Table of ionisation energy, band gap, surface energy and mean nearest-neighbour distance for films that contain sulfur

Listed are 9 films that contain sulfur with their ionisation energy, band gap, surface energy and mean nearest-neighbour distance, as calculated by PBE in the unnamed plane-wave code.

| crystal | crystal structure | film | ionisation energy (eV) | band gap (eV) | surface energy (J/m²) | mean nearest-neighbour distance (Å) |
|---|---|---|---|---|---|---|
| Ge2SnTe2S(010) | Cm | 8.4 Å | 4.75 | 0.81 | 0.22 | 2.6619 |
| Zn3Cd2Te2S3(11-20) | R3m | 6.3 Å | 5.51 | 1.70 | 0.19 | 2.4534 |
| ZnHg2SeS2(11-20) | P3m1 | 6.2 Å | 5.68 | 1.15 | 0.17 | 2.4479 |
| CuInS2(11-20) | P6_3/mmc | 9.8 Å | 5.48 | 0.89 | 0.30 | 2.2543 |
| Cd3Hg2SeS4(11-20) | R3m | 6.4 Å | 5.72 | 1.27 | 0.28 | 2.5250 |
| SnS2(110) | I-42d | 10.9 Å | 6.57 | 1.49 | 0.49 | 2.3761 |
| CdPbTeS(11-20) | R3m | 6.4 Å | 5.05 | 1.86 | 0.13 | 2.6931 |
| CdSO4(100) | Pmn2_1 | 9.9 Å | 7.59 | 2.75 | 0.31 | 1.6215 |
| MgS2(11-20) | R-3m | 4.0 Å | 5.72 | 1.68 | 0.43 | 2.2196 |

A higher surface energy mostly goes with a smaller mean nearest-neighbour distance. An exception is seen for Ge2SnTe2S(010) and ZnHg2SeS2(11-20): Ge2SnTe2S(010) has the higher surface energy of the two (0.22 J/m² against 0.17 J/m²), yet its mean nearest-neighbour distance is larger (2.6619 Å against 2.4479 Å).